# Computed in-plane Young's modulus, mean nearest-neighbour distance and ionisation energy for single layers

Below are the in-plane Young's modulus, mean nearest-neighbour distance and ionisation energy of 13 single layers, obtained from r2SCAN calculations in VASP.

| crystal | in-plane Young's modulus (N/m) | mean nearest-neighbour distance (Å) | ionisation energy (eV) |
|---|---|---|---|
| Si5C3 | 133.86 | 1.851 | 4.975 |
| BSb | 92.83 | 2.148 | 4.661 |
| GaInCl6 | 24.72 | 2.400 | 8.393 |
| ScFeCl6 | 22.19 | 2.405 | 8.053 |
| Mo2SeS3 | 126.01 | 2.424 | 5.947 |
| As | 58.97 | 2.479 | 5.707 |
| PtSe2 | 75.65 | 2.512 | 5.960 |
| Mg2Br3Cl | 25.42 | 2.589 | 7.061 |
| In2TeSe | 48.86 | 2.718 | 5.431 |
| MoTe2 | 82.13 | 2.727 | 5.060 |
| AgBr | 8.17 | 2.741 | 6.708 |
| Bi2Se3 | 65.73 | 2.903 | 6.227 |
| BiSbI6 | 12.57 | 3.049 | 6.484 |

Crystals with a higher in-plane Young's modulus tend to have a lower ionisation energy. The trend does not hold for GaInCl6 relative to AgBr. The in-plane Young's modulus is higher for GaInCl6 (24.72 N/m) than for AgBr (8.17 N/m), while the ionisation energy is higher for GaInCl6 (8.393 eV) than for AgBr (6.708 eV).

PtSe2 and In2TeSe also break the trend: the in-plane Young's modulus of PtSe2 is higher, at 75.65 N/m compared with 48.86 N/m, yet its ionisation energy is higher, at 5.960 eV compared with 5.431 eV. Of the crystals listed, 3 contain chlorine. Their in-plane Young's modulus averages 24.11 N/m, that of the others 70.48 N/m. Among these crystals, the in-plane Young's modulus is highest for Si5C3 (133.86 N/m) and lowest for AgBr (8.17 N/m).